# Band gap, surface energy, mean nearest-neighbour distance and ionisation energy in films with (110) faces, computed values

Calculated values only: band gap, surface energy, mean nearest-neighbour distance and ionisation energy of 15 films with (110) faces, obtained with the unnamed code at the r2SCAN level.

```
crystal        crystal structure    film  band gap (eV)  surface energy (J/m²)  mean nearest-neighbour distance (Å)  ionisation energy (eV)
ScN(110)             zinc blende   8.6 Å            1.8                  1.727                               2.0526                   3.677
BAs(110)             zinc blende  15.3 Å            0.5                  1.600                               2.0490                   5.276
MgZn2O3(110)              Cmc2_1   9.7 Å            2.4                  1.300                               1.9133                   5.800
GaInP2(110)               Pmn2_1   7.1 Å            1.3                  1.103                               2.4208                   4.590
GaP(110)             zinc blende  15.4 Å            1.4                  0.917                               2.3426                   5.539
BaSe(110)              rock salt  11.6 Å            1.9                  0.688                               3.2260                   3.915
ZnCdO2(110)               P4/mmm   4.6 Å            0.4                  0.649                               2.1351                   4.752
Li2S(110)           antifluorite  10.1 Å            4.0                  0.586                               2.4145                   5.650
Ba3ZnN2O(110)             P4/mmm   8.6 Å            0.8                  0.426                               2.2665                   2.410
Cs2YAgF6(110)              Fm-3m  10.0 Å            3.1                  0.324                               2.3576                   6.010
ZnTe(110)            zinc blende  17.3 Å            2.1                  0.320                               2.6183                   5.401
CdPb4Te5(110)               I4/m  21.2 Å            0.7                  0.270                               3.0423                   4.666
Bi2SeO6(110)                Ccce   5.3 Å            3.5                  0.238                               1.8633                   6.575
TlPbI3(110)                 Cmcm   8.7 Å            2.9                  0.164                               3.1239                   6.198
CuI(110)             zinc blende  19.0 Å            1.9                  0.142                               2.5764                   4.806
```

Crystals with a higher ionisation energy mostly have a larger band gap as well, though not in every case. BAs(110) and ScN(110) go against this: BAs(110) has the higher ionisation energy (5.276 eV against 3.677 eV), yet its band gap is smaller, 0.5 eV against 1.8 eV.

ZnCdO2(110) and CuI(110) have nearly the same ionisation energy (4.752 eV and 4.806 eV) but clearly different band gaps: 0.4 eV and 1.9 eV. At 4.0 eV, the band gap of Li2S(110) is the largest in the set, while ZnCdO2(110) sits at the bottom with 0.4 eV.